**Surface energy and mean nearest-neighbour distance for films with (110) faces that contain sulfur**

Below are surface energy and mean nearest-neighbour distance for 10 films with (110) faces that contain sulfur. The values were computed with PET-MAD-S 1.6+D3(BJ), using UPET.

| crystal | crystal structure | film | surface energy (J/m²) | mean nearest-neighbour distance (Å) |
|---|---|---|---|---|
| Ba2MgSO6(110) | Fm-3m | 5.5 Å | 1.4 | 1.91 |
| LaSO(110) | Cmce | 10.9 Å | 1.2 | 2.21 |
| BeS(110) | zinc blende | 20.7 Å | 0.9 | 2.08 |
| AlCuS2(110) | I-42d | 5.7 Å | 0.8 | 2.21 |
| GaCuS2(110) | I-42d | 7.6 Å | 0.7 | 2.23 |
| CuInS2(110) | I-42d | 7.9 Å | 0.7 | 2.29 |
| AgGaS2(110) | I-42d | 8.2 Å | 0.6 | 2.29 |
| Ba2S3(110) | I4_1md | 8.6 Å | 0.6 | 2.66 |
| CdS(110) | zinc blende | 16.8 Å | 0.6 | 2.50 |
| BaTiS4(110) | C2/c | 12.7 Å | 0.4 | 2.31 |

The table shows a tendency toward a smaller mean nearest-neighbour distance in crystals with a higher surface energy. One exception: Ba2S3(110), with surface energy 0.6 J/m², has a mean nearest-neighbour distance of 2.66 Å, while BaTiS4(110), with surface energy 0.4 J/m², has 2.31 Å. So Ba2S3(110) has the higher surface energy but its mean nearest-neighbour distance is larger. The largest mean nearest-neighbour distance belongs to Ba2S3(110), at 2.66 Å. The smallest belongs to Ba2MgSO6(110), at 1.91 Å.